# Calculated effective electron mass and minimum direct gap for crystals that contain titanium

I ran r2SCAN calculations in VASP 6.6.1 for 14 crystals that contain titanium. The table gives their effective electron mass and minimum direct gap. The structures were not relaxed with the method used here. That step was done with PBEsol. Mean atomic mass needs no calculation here. The formula alone gives it.

| crystal | structure | electron mass (mₑ) | minimum direct gap (eV) | mean atomic mass (u) |
|---|---|---|---|---|
| TiSiSn2O8 | Cmm2 | 1.5 | 2.5 | 37 |
| BaTiAl2O6 | P4/mmm | 1.0 | 1.0 | 34 |
| BaSrTiPbO6 | F-43m | 0.4 | 2.2 | 58 |
| BaSrTiSnO6 | I-4 | 0.6 | 3.5 | 49 |
| Ca2TiSnO6 | Amm2 | 1.4 | 4.0 | 34 |
| CaTiO3 | cubic perovskite | 0.6 | 2.8 | 27 |
| Sr2HfTiO6 | P4mm | 0.7 | 3.1 | 50 |
| Ti3SnS8 | P-4 | 1.5 | 1.7 | 43 |
| BaSrZrTiO6 | F-43m | 0.6 | 2.9 | 46 |
| KTi2BiO6 | P4/mmm | 0.7 | 2.7 | 44 |
| HfTi2Pb3O9 | P4/mmm | 0.8 | 2.0 | 69 |
| Zr2HfTiO8 | R-3m | 2.5 | 2.4 | 45 |
| Ba2HfTiO6 | Pmm2 | 1.8 | 3.1 | 60 |
| Ba3HfTi2O9 | Cmm2 | 0.7 | 2.9 | 55 |

For effective electron mass, Zr2HfTiO8 is at the top with 2.5 mₑ. BaSrTiPbO6 is at the bottom with 0.4 mₑ. Sorting by minimum direct gap doesn't bring the effective electron mass into any clear order. The 4 crystals that contain strontium have a mean effective electron mass of 0.6 mₑ. The others average 1.2 mₑ.